**Calculated minimum direct gap, Poisson's ratio and elastic constant C44 of crystals that contain cadmium**

The table collects the calculated minimum direct gap, Poisson's ratio and elastic constant C44 of 6 crystals that contain cadmium, obtained with r2SCAN as implemented in GPAW.

```
crystal            structure  minimum direct gap (eV)  Poisson's ratio  C44 (GPa)
CsCdBr3     cubic perovskite                    1.784           0.2901       12.6
Zn2CdTe3                P3m1                    1.377           0.3052       17.8
ZnCdSe2                P-4m2                    1.303           0.3371       29.0
ZnCd2Te3               I-4m2                    1.287           0.3250       22.9
ZnCd2Se3               I-4m2                    1.181           0.3469       26.4
ZnCd2Te2Se              P3m1                    0.859           0.3325       15.2
```

The largest minimum direct gap in the table is found for CsCdBr3 (1.784 eV), and the smallest minimum direct gap for ZnCd2Te2Se (0.859 eV). An inverse relation between Poisson's ratio and minimum direct gap is seen: the crystals with a higher Poisson's ratio mostly show a smaller minimum direct gap. The tendency does not hold for ZnCdSe2 and ZnCd2Te3. With a Poisson's ratio of 0.3371, ZnCdSe2 exceeds ZnCd2Te3 (0.3250), but its minimum direct gap, 1.303 eV, is larger than that of ZnCd2Te3, 1.287 eV. When the table is divided into the 3 crystals that contain selenium and the others, mean minimum direct gaps of 1.114 eV and 1.483 eV are found, respectively.